## Calculated basal-plane Drude plasma energy, basal-plane phonon-limited resistivity at 300 K, mean nearest-neighbour distance and density of states near the Fermi level for crystals that contain indium

For 16 crystals that contain indium I calculated the basal-plane Drude plasma energy, basal-plane phonon-limited resistivity at 300 K, mean nearest-neighbour distance and density of states near the Fermi level with PBEsol, using the unnamed plane-wave code, and collected the results in the table below.

```
crystal           basal-plane Drude plasma energy (eV)  basal-plane phonon-limited resistivity at 300 K (μΩ cm)  mean nearest-neighbour distance (Å)  DOS within 0.2 eV of the Fermi level (states/eV per atom)
InCuAg2 (I-4m2)                                  8.774                                                     5.20                                 2.84                                                        0.3
In4AuPd (P4/mmm)                                 7.501                                                     6.62                                 2.77                                                        0.3
In3Rh2 (P-3m1)                                   5.663                                                    13.62                                 2.71                                                        0.6
InAuPd2 (P-3m1)                                  6.002                                                     8.87                                 2.74                                                        0.4
In3Pt2 (P-3m1)                                   5.716                                                     8.38                                 2.73                                                        0.2
GaInP2 (R-3m)                                    6.991                                                    35.35                                 2.60                                                        0.5
InAuPtSn (P3m1)                                  7.872                                                     7.99                                 2.73                                                        0.4
InCuPd2 (P4/mmm)                                 4.331                                                     8.41                                 2.73                                                        0.2
In4CuAu (P4/mmm)                                 7.437                                                     6.63                                 2.74                                                        0.3
In2Ni2Au (P3m1)                                  6.252                                                     7.76                                 2.56                                                        0.5
InCu2Sb (P-6m2)                                  7.449                                                     6.24                                 2.58                                                        0.3
Hf2InC (R-3m)                                    4.805                                                     9.14                                 2.47                                                        0.2
In4NiAu (P4/mmm)                                 7.231                                                     5.89                                 2.69                                                        0.4
Y3Mg2In (P-3m1)                                  2.625                                                    55.30                                 3.18                                                        1.0
InCu5 (R32)                                      7.547                                                     4.55                                 2.58                                                        0.3
In2Cu2Au (P3m1)                                  7.332                                                     6.77                                 2.59                                                        0.3
```

- There is a general tendency for the basal-plane phonon-limited resistivity at 300 K to be lower when the basal-plane Drude plasma energy is higher, but it is a tendency, not a strict rule.
- InAuPtSn and In4NiAu go against the trend. The basal-plane Drude plasma energy is higher for InAuPtSn (7.872 eV versus 7.231 eV), but the basal-plane phonon-limited resistivity at 300 K of InAuPtSn (7.99 μΩ cm) is higher than that of In4NiAu (5.89 μΩ cm).
- Of all the entries, InCu5 has the lowest basal-plane phonon-limited resistivity at 300 K (4.55 μΩ cm), while Y3Mg2In has the highest (55.30 μΩ cm).